The following table contains calculated elastic constant C13, Debye temperature and lattice parameter a for 10 crystals of space group R3 that contain selenium. The calculations used PET-OMAD-S as implemented in UPET.

```
crystal      C13 (GPa)  elastic Debye temperature (K)   a (Å)
Cd6TeSe5          35.1                         170.52  7.5291
Sn3TeSe3S2        11.8                         187.52  6.5978
Li2TaVSe6         32.1                         202.72  6.4242
Zr3TeSe3S2         6.0                         222.61  6.4425
Mg2HfGeSe6        42.2                         236.88  6.6615
ScAlGaInSe6       48.5                         246.00  6.6368
Mg2TiGeSe6        42.2                         249.20  6.5679
Sc2AlGaSe6        52.0                         279.03  6.5907
Mg2SiGeSe6        36.2                         291.97  6.4495
Ta3MoSe6         104.8                         315.70  5.8690
```

A higher elastic constant C13 tends to accompany a higher Debye temperature, though not in every case. Cd6TeSe5 departs from this tendency: its elastic constant C13 is higher than that of Zr3TeSe3S2 (35.1 GPa against 6.0 GPa), yet its Debye temperature is lower (170.52 K against 222.61 K). The elastic constant C13 ranges from 6.0 GPa for Zr3TeSe3S2 to 104.8 GPa for Ta3MoSe6.

Whether each of these crystals can be prepared is not determined by such calculations. Some are known only as theoretical structures.